### Calculated maximum atomic spin moment and maximum gap near the Fermi level of point defects in crystals that contain oxygen

For 11 point defects in crystals that contain oxygen we calculated the maximum atomic spin moment and maximum gap near the Fermi level with PBEsol, using VASP 6.6.1, and collected the results in the table below. All crystal structures were first relaxed with PBE, and the calculations were then done on those structures.

```
crystal     crystal structure                                                    defect  max. spin moment of an atom (μB)  max. gap near the Fermi level (eV)
SiO2                       P1                                Ga-doped, cell of 24 atoms                               0.2                                 5.1
HfO2                   P2_1/c                                La-doped, cell of 24 atoms                               0.3                                 4.1
TiSiO4                     C2                                                   4.17% F                               0.2                                 3.8
GeSnP4O14                  P1                                                    25% Si                               0.2                                 3.8
Li16Nb2N8O                R-3  Li vacancy (next to 6 Li, 3 N and 1 O), cell of 26 atoms                               0.1                                 3.5
Ba2LaTaO6                 R-3                                                   16.7% N                               0.5                                 2.2
Li2TaNbO6                  R3                              Nb vacancy, cell of 39 atoms                               0.8                                 2.2
Mg2GeSnO6                  R3                              Ge vacancy, cell of 39 atoms                               0.5                                 2.0
InHO2                  Pmn2_1                               H vacancy, cell of 31 atoms                               0.4                                 0.9
Li2MgMn3O8               R-3m                          H interstitial, cell of 29 atoms                               2.7                                 0.7
GeO2                 P4_2/mnm                                 N-doped, cell of 24 atoms                               0.6                                 0.6
```

The maximum gap near the Fermi level and the maximum atomic spin moment mostly move in opposite directions: a larger maximum gap near the Fermi level usually comes with a smaller maximum atomic spin moment. La-doped HfO2 and the Li vacancy in Li16Nb2N8O are an example where the tendency fails: the maximum gap near the Fermi level of La-doped HfO2 is larger (4.1 eV against 3.5 eV), and still its maximum atomic spin moment, 0.3 μB, is larger than the 0.1 μB found for the Li vacancy in Li16Nb2N8O. Likewise, the maximum gap near the Fermi level of the Nb vacancy in Li2TaNbO6 (2.2 eV) is larger than the maximum gap near the Fermi level of the H vacancy in InHO2 (0.9 eV), whereas the maximum atomic spin moment of the Nb vacancy in Li2TaNbO6 (0.8 μB) is larger than that of the H vacancy in InHO2 (0.4 μB). The mean maximum atomic spin moment is 1.2 μB among the 3 crystals that contain lithium and 0.4 μB among the others.